Let's look at 12 films with (11-20) faces. We use UPET with PET-MAD-S 1.6 to calculate their mean nearest-neighbour distance and surface energy, and the table sums them up.

| crystal | crystal structure | film | mean nearest-neighbour distance (Å) | surface energy (J/m²) |
|---|---|---|---|---|
| SrCd2Sb2(11-20) | P-3m1 | 9.4 Å | 2.941 | 0.6 |
| Pb2TeSe(11-20) | R-3m | 9.0 Å | 2.913 | 0.3 |
| Ti2Ga(11-20) | P6_3/mmc | 9.0 Å | 2.651 | 2.0 |
| CaSi2(11-20) | CdI2 type | 9.7 Å | 2.614 | 0.8 |
| IrRu(11-20) | WC type | 9.5 Å | 2.593 | 3.4 |
| Hg2TeS(11-20) | R3m | 8.8 Å | 2.576 | 0.1 |
| Ga2In2As3P(11-20) | R3m | 8.2 Å | 2.460 | 0.6 |
| AlGaSbP(11-20) | P3m1 | 16.4 Å | 2.436 | 0.4 |
| LiCuBrCl(11-20) | P3m1 | 7.8 Å | 2.310 | 0.1 |
| CaCdF4(11-20) | R-3m | 3.8 Å | 2.220 | 0.6 |
| ZnGeN2(11-20) | P3m1 | 6.4 Å | 1.831 | 1.3 |
| BN(11-20) | wurtzite | 12.8 Å | 1.522 | 2.3 |

We find no clear link between mean nearest-neighbour distance and surface energy across this table. The mean nearest-neighbour distance doesn't separate CaSi2(11-20) from IrRu(11-20) (2.614 Å against 2.593 Å), but the surface energy does: 0.8 J/m² against 3.4 J/m².